Data on crystals that contain bromine: effective hole mass, volume per atom, effective electron mass and band gap

The table below lists the effective hole mass, volume per atom, effective electron mass and band gap of 15 crystals that contain bromine, all calculated with vdW-DF-cx in SIESTA 5.4.2.

```
crystal            structure  hole mass (mₑ)  volume per atom (Å³)  electron mass (mₑ)  band gap (eV)
BiSbBr6                   C2            2.15                  35.1                 0.6           2.29
Na4Br3F                Pm-3m            1.88                  24.5                 0.4           4.39
Na4BrF3                Pm-3m            1.84                  17.8                 0.5           5.15
Na2BrF                P4/mmm            1.77                  21.5                 0.4           4.67
CaH12Br2O6              P321            1.29                  10.2                 0.4           4.37
Cs5Br2Cl3               Cmmm            1.26                  35.5                 0.3           5.10
NaBr               rock salt            1.04                  27.0                 0.3           4.35
CaBr2                   Pnnm            0.93                  32.2                 0.8           4.51
GaSBr                   Pmmn            0.69                  22.4                 0.6           1.33
CuAg3Br4               P-43m            0.68                  28.1                 0.2           0.84
Sc2I3Br3                  R3            0.64                  32.1                 1.7           1.87
Cu3AgBr4               P-43m            0.60                  24.4                 0.2           0.78
Sc2H3Br3                 R32            0.52                  16.0                 0.8           1.84
Li4AgBr5              I4/mmm            0.50                  21.2                 0.4           1.88
CsPbBr3     cubic perovskite            0.15                  41.5                 0.2           1.61
```

Of all the crystals in the table, Na4BrF3 shows the largest band gap (5.15 eV) and Cu3AgBr4 the smallest (0.78 eV). The band gap and the effective hole mass tend to rise together: where the band gap is larger, the effective hole mass is mostly larger too. This is not without exceptions. Cs5Br2Cl3, whose band gap of 5.10 eV is larger than that of BiSbBr6 (2.29 eV), has an effective hole mass of 1.26 mₑ, which is smaller than the 2.15 mₑ of BiSbBr6. Similar band gaps, 4.39 eV for Na4Br3F and 4.35 eV for NaBr, go here with distinctly different effective hole masses, 1.88 mₑ and 1.04 mₑ. The 3 crystals that contain silver have a mean band gap of 1.17 eV, while the remaining ones average 3.46 eV.